### Worked example: band gaps of crystals that contain rubidium

Let us work through a set of 10 crystals that contain rubidium. Their band gaps were calculated with VASP at the LAK level and are listed below. A relaxation with r2SCAN provided the crystal structures for these calculations. Note the difference in kind here: the mean atomic mass comes from the formula alone, not from the calculations.

```
crystal             band gap (eV)  mean atomic mass (u)
CsRbSnI5Br (Imm2)            0.68                   117
CsRbPt3S4 (Fmm2)             1.84                   104
CsRbBr2O6 (R3m)              4.49                    47
RbNaF2 (P4/mmm)              5.26                    37
RbLaTa2O7 (P4/mmm)           3.05                    63
RbScHf2O6 (Amm2)             4.04                    58
RbV2SbO6 (I-42m)             0.00                    41
Cs2Rb2Au7Sn2 (R3m)           0.00                   158
CsRbSnI5Cl (Imm2)            0.80                   112
Rb2ZnSeSO6 (R-3m)            4.59                    40
```

Here the two properties run against each other: where the mean atomic mass is higher, the band gap is usually smaller. An exception appears with CsRbPt3S4 and RbV2SbO6. Although CsRbPt3S4 has the higher mean atomic mass (104 u against 41 u), its band gap of 1.84 eV is larger than the 0.00 eV of RbV2SbO6. If we pick out the 3 crystals that contain tin, their mean band gap is 0.49 eV, compared with 3.32 eV for the remaining ones.